# The surface energy and mean nearest-neighbour distance of films that contain oxygen

For 13 films that contain oxygen, the following table gives the surface energy and mean nearest-neighbour distance as calculated with PET-OMat-S in UPET.

| crystal | crystal structure | film | surface energy (J/m²) | mean nearest-neighbour distance (Å) |
|---|---|---|---|---|
| CuBiTeO(100) | P4/nmm | 4.0 Å | 0.2 | 2.292 |
| Mg2ZnO3(001) | Immm | 13.5 Å | 2.0 | 2.082 |
| In2O3(100) | Pbcn | 8.0 Å | 1.0 | 2.116 |
| CaCrO4(110) | I4_1/amd | 10.4 Å | 0.4 | 1.776 |
| HfVO4(001) | P2_1/c | 5.1 Å | 1.0 | 1.858 |
| SrNiO2(001) | Cmcm | 3.7 Å | 0.8 | 2.024 |
| ZrHfO4(100) | I-4m2 | 6.0 Å | 1.0 | 1.994 |
| CdO(110) | zinc blende | 5.5 Å | 0.7 | 2.139 |
| HfSiO4(110) | I4_1/amd | 9.3 Å | 1.2 | 1.726 |
| TiRuO4(010) | Cmmm | 6.7 Å | 0.5 | 1.890 |
| YCrO3(001) | Pnma | 7.8 Å | 1.5 | 2.030 |
| Ag2O(111) | Pn-3m | 5.4 Å | 0.5 | 2.081 |
| PbSeO3(001) | P2_1/m | 12.8 Å | 0.1 | 1.891 |

The mean nearest-neighbour distance is largest for CuBiTeO(100), at 2.292 Å, and smallest for HfSiO4(110), at 1.726 Å. Comparing the surface energy with the mean nearest-neighbour distance, we see no consistent pattern in this table.